This table collects calculated defect formation energy and maximum shift of a host atom for 11 nitrogen interstitials in crystals that contain nitrogen, obtained with r2SCAN in the unnamed plane-wave code.

```
crystal    crystal structure                            defect  defect formation energy (eV)  max. shift of a host atom (Å)
Al2GaInN4              P-42m  N interstitial, cell of 65 atoms                          3.85                          0.758
ScAl2GaN4                 Pm  N interstitial, cell of 33 atoms                          3.08                          0.726
TaWN2                  P-6m2  N interstitial, cell of 37 atoms                          3.41                          0.684
NbVN2                   Pmm2  N interstitial, cell of 33 atoms                          3.20                          0.634
Y2Sc3N5                 R-3m  N interstitial, cell of 41 atoms                          3.00                          0.629
NbMo2CN2                P3m1  N interstitial, cell of 25 atoms                          3.58                          0.511
ScInN2                    Cm  N interstitial, cell of 37 atoms                          2.69                          0.482
ZrHfCN                P4/mmm  N interstitial, cell of 33 atoms                          2.93                          0.234
Sc3GeN2             P6_3/mmc  N interstitial, cell of 37 atoms                         -0.05                          0.183
HfWN2                  P-6m2  N interstitial, cell of 37 atoms                          2.92                          0.151
Ta4Nb4CN3               P3m1  N interstitial, cell of 49 atoms                         -1.58                          0.138
```

Crystals with a higher defect formation energy mostly have a larger maximum shift of a host atom as well, though not without exception. Compare the N interstitial in NbMo2CN2 and the N interstitial in ScAl2GaN4: the defect formation energy is 3.58 eV for the N interstitial in NbMo2CN2 and 3.08 eV for the N interstitial in ScAl2GaN4, yet the maximum shift of a host atom of the N interstitial in NbMo2CN2, 0.511 Å, is smaller than that of the N interstitial in ScAl2GaN4, 0.726 Å. The defect formation energy ranges from -1.58 eV for the N interstitial in Ta4Nb4CN3 to 3.85 eV for the N interstitial in Al2GaInN4. Defect energies are for neutral defects, with atoms exchanged with the pure elements.